For 9 crystals of space group P-43m that contain tellurium, the table gives the lattice parameter a, Poisson's ratio and formation energy as calculated with PBEsol in VASP. We take the mean atomic mass from the formula, so it does not depend on the calculations.

| crystal | a (Å) | mean atomic mass (u) | Poisson's ratio | formation energy (eV/atom) |
|---|---|---|---|---|
| Li3NbTe4 | 6.51 | 78.02 | 0.337 | -0.6001 |
| Mg4Te3Se | 6.31 | 69.87 | 0.357 | -0.9078 |
| CdHg3Te4 | 6.51 | 153.07 | 0.351 | -0.2005 |
| Zn4Te3Se | 5.96 | 90.41 | 0.299 | -0.4508 |
| Cd4Te3Se | 6.39 | 113.93 | 0.353 | -0.4139 |
| Hg4Te3Se | 6.43 | 158.02 | 0.360 | -0.1509 |
| MgZn3Te4 | 6.16 | 91.36 | 0.321 | -0.4899 |
| Hg3PbTe4 | 6.70 | 164.92 | 0.440 | -0.0932 |
| MgMn3Te4 | 6.30 | 87.44 | 0.385 | -0.1056 |

The Poisson's ratio and the formation energy follow a common tendency, with a higher Poisson's ratio generally going with a higher formation energy. The tendency does not hold for Mg4Te3Se and Zn4Te3Se. With a Poisson's ratio of 0.357, Mg4Te3Se exceeds Zn4Te3Se (0.299) in this respect, but its formation energy of -0.9078 eV/atom is lower than that of Zn4Te3Se, which is -0.4508 eV/atom. The 3 crystals that contain mercury have a mean Poisson's ratio of 0.384, and the others one of 0.342.